Here are 10 crystals that contain sulfur. The columns show band gap, transverse speed of sound and elastic constant C13. These are calculated values. The method is WC, and the program is SIESTA.

| crystal | band gap (eV) | transverse speed of sound (km/s) | C13 (GPa) |
|---|---|---|---|
| NaYS2 (R-3m) | 2.113 | 3.12 | 24 |
| ZnCu2SiS4 (I-4) | 1.799 | 2.95 | 81 |
| MgS (wurtzite) | 3.297 | 2.84 | 44 |
| RbYS2 (R-3m) | 2.121 | 2.80 | 25 |
| Zn3TeS2 (I-4m2) | 1.167 | 2.29 | 54 |
| Sn3Te2S (P-3m1) | 0.000 | 2.25 | 40 |
| In2S3 (R-3c) | 0.261 | 2.22 | 52 |
| Pb3Te2S (P-3m1) | 0.560 | 1.88 | 40 |
| Cd3TeS2 (I-4m2) | 0.583 | 1.65 | 49 |
| Hg3TeS2 (I-4m2) | 0.000 | 1.35 | 53 |

Among these crystals, NaYS2 has the highest transverse speed of sound. Hg3TeS2 has the lowest one. The transverse speed of sound and the band gap tend to rise together. A higher transverse speed of sound usually comes with a larger band gap. Some crystals may not follow.

Not every pair fits. Sn3Te2S has the higher transverse speed of sound, 2.25 km/s compared with 1.65 km/s for Cd3TeS2. Its band gap, 0.000 eV, is smaller than the 0.583 eV of Cd3TeS2. Consider Zn3TeS2 2.29 km/s, Cd3TeS2 1.65 km/s, Hg3TeS2 1.35 km/s. One element is replaced by the next in its group. The transverse speed of sound goes down each time.